**Table: change in volume per atom, density of states near the Fermi level and maximum atomic spin moment of manganese-doped crystals that contain silicon**

Using VASP at the PBEsol level, we calculated the change in volume per atom, density of states near the Fermi level and maximum atomic spin moment of 7 manganese-doped crystals that contain silicon. The values are listed below.

| crystal | crystal structure | defect | change in volume (%) | DOS within 0.4 eV of the Fermi level (states/eV per atom) | max. spin moment of an atom (μB) |
|---|---|---|---|---|---|
| Fe5Si3 | P6_3/mcm | Mn-doped, cell of 32 atoms | 0.31 | 0.895 | 1.7 |
| Si | I4_1/amd | Mn-doped, cell of 32 atoms | −0.60 | 0.385 | 2.4 |
| Co3Si | P6_3/mmc | Mn-doped, cell of 24 atoms | 0.70 | 1.278 | 2.0 |
| Ni3Si | Cu3Au type | Mn-doped, cell of 32 atoms | 0.71 | 0.559 | 2.8 |
| Sc5Si3 | P6_3/mcm | Mn-doped, cell of 32 atoms | −1.46 | 0.715 | 3.3 |
| CoSi2 | fluorite | Mn-doped, cell of 24 atoms | 0.92 | 0.421 | 1.1 |
| Co3NiSi8 | Pm-3m | Mn-doped, cell of 24 atoms | 0.80 | 0.368 | 0.5 |

Of the crystals in the table, Mn-doped CoSi2 has the largest change in volume per atom (0.92 %) and Mn-doped Sc5Si3 the smallest change in volume per atom (−1.46 %). Crystals with a larger maximum atomic spin moment tend to have a smaller change in volume per atom, although the trend is not perfect. Mn-doped Ni3Si and Mn-doped Fe5Si3 go against this tendency. The maximum atomic spin moment is larger for Mn-doped Ni3Si (2.8 μB) than for Mn-doped Fe5Si3 (1.7 μB), whereas the change in volume per atom of Mn-doped Ni3Si, 0.71 %, is larger than that of Mn-doped Fe5Si3, 0.31 %. The 3 crystals that contain cobalt have a mean change in volume per atom of 0.81 %, compared with −0.26 % for the others.